### Crystals of three elements and their calculated formation energy, density and mean nearest-neighbour distance

Table 1 gives calculated values of formation energy, density and mean nearest-neighbour distance for 8 crystals of three elements. The calculations used PBE and were run in GPAW 26.7.0. Unlike the other columns, the mean atomic mass comes from the formula alone.

```
crystal	formation energy (eV/atom)	density (g/cm³)	mean nearest-neighbour distance (Å)	mean atomic mass (u)
MoTeO6 (P4/mmm)	-1.28	4.835	1.898	39.9
Co2NiSi6 (Cmmm)	-0.45	4.893	2.323	38.3
ZrZnO3 (C2/m)	-2.58	4.991	2.004	40.9
NbFeSb (half-Heusler)	-0.36	8.518	2.578	90.2
MnGaCo2 (Heusler)	-0.22	8.557	2.482	60.6
Cr3Fe3Bi2 (P-6m2)	0.46	9.627	2.485	92.7
Zr2ZnPt (P4mm)	-0.56	9.765	2.823	110.7
Ta5NbC6 (P-3m1)	-0.65	13.194	2.235	89.1
```

Where the mean nearest-neighbour distance is larger, the mean atomic mass is usually higher as well. One exception concerns Co2NiSi6 and ZrZnO3. Of the two, Co2NiSi6 has the larger mean nearest-neighbour distance, at 2.323 Å compared with 2.004 Å. Its mean atomic mass of 38.3 u is nevertheless lower than the 40.9 u found for ZrZnO3.